**Band gap and effective electron mass: results for crystals that contain barium**

Here are the calculated band gap and effective electron mass of 10 crystals that contain barium. Method: LDA, run in VASP 6.6.1. The relaxed structures come from r2SCAN. With LDA, band gaps usually come out smaller than measured.

```
crystal	band gap (eV)	electron mass (mₑ)
Ba2SrTi3O9 (Pm)	1.931	0.66
BaCaZr2O6 (I-42m)	3.637	0.94
Ba2CaTi3O9 (P-3m1)	1.716	0.55
Ba3ZrTi2O9 (Amm2)	2.069	0.66
Ba2ZrHfO6 (P4/mmm)	3.204	0.49
BaSrAs2O6 (Cm)	1.268	0.37
BaSrTi2O6 (Fm-3m)	1.702	0.55
BaSrZr2O6 (I-42m)	3.428	0.69
Ba4Y2ScSbSe10 (Cm)	1.030	0.48
Ba2HfPbO6 (P4/mmm)	0.537	0.19
```

The band gap is largest for BaCaZr2O6, with 3.637 eV, and smallest for Ba2HfPbO6, with 0.537 eV. The band gap and the effective electron mass mostly go together: a larger band gap usually means a larger effective electron mass. Ba2ZrHfO6 is an exception. Its band gap is larger than that of Ba2SrTi3O9 (3.204 eV against 1.931 eV), but its effective electron mass is smaller (0.49 mₑ against 0.66 mₑ).